# Films that contain sulfur: band gap and ionisation energy

Here we compare 10 films that contain sulfur. For each one the table gives the band gap and ionisation energy. The values come from PW91 calculations in GPAW. PBE provides the relaxed structures. The calculations here start from them.

<table>
<tr><th>crystal</th><th>crystal structure</th><th>film</th><th>band gap (eV)</th><th>ionisation energy (eV)</th></tr>
<tr><td>Co2SbAsS2(001)</td><td>P2_1</td><td>11.5 Å</td><td>0.240</td><td>4.8</td></tr>
<tr><td>WSBr(001)</td><td>F-43m</td><td>5.0 Å</td><td>0.265</td><td>4.5</td></tr>
<tr><td>SnPbTeS(11-20)</td><td>R3m</td><td>4.4 Å</td><td>1.270</td><td>4.8</td></tr>
<tr><td>AgBiS2(11-20)</td><td>R-3m</td><td>4.0 Å</td><td>1.383</td><td>4.9</td></tr>
<tr><td>ZnCd2SeS2(010)</td><td>Imm2</td><td>6.2 Å</td><td>1.553</td><td>5.7</td></tr>
<tr><td>AgGaS2(110)</td><td>I-42d</td><td>10.2 Å</td><td>1.555</td><td>6.0</td></tr>
<tr><td>CdS(110)</td><td>zinc blende</td><td>8.4 Å</td><td>1.671</td><td>6.1</td></tr>
<tr><td>Zn3SO2(110)</td><td>Cmc2_1</td><td>10.4 Å</td><td>1.678</td><td>6.5</td></tr>
<tr><td>MgHgS2(11-20)</td><td>R3m</td><td>8.3 Å</td><td>1.722</td><td>6.2</td></tr>
<tr><td>Mg2TeS(010)</td><td>Cm</td><td>6.5 Å</td><td>2.427</td><td>5.7</td></tr>
</table>

The ionisation energy of Zn3SO2(110) is 6.5 eV. This is the highest value here. The lowest value belongs to WSBr(001), at 4.5 eV. As a rule, a larger band gap comes with a higher ionisation energy. The rule is a tendency, not a law. An exception is Mg2TeS(010) against CdS(110): Mg2TeS(010) has the larger band gap of the two (2.427 eV against 1.671 eV), yet its ionisation energy of 5.7 eV is lower than that of CdS(110) (6.1 eV).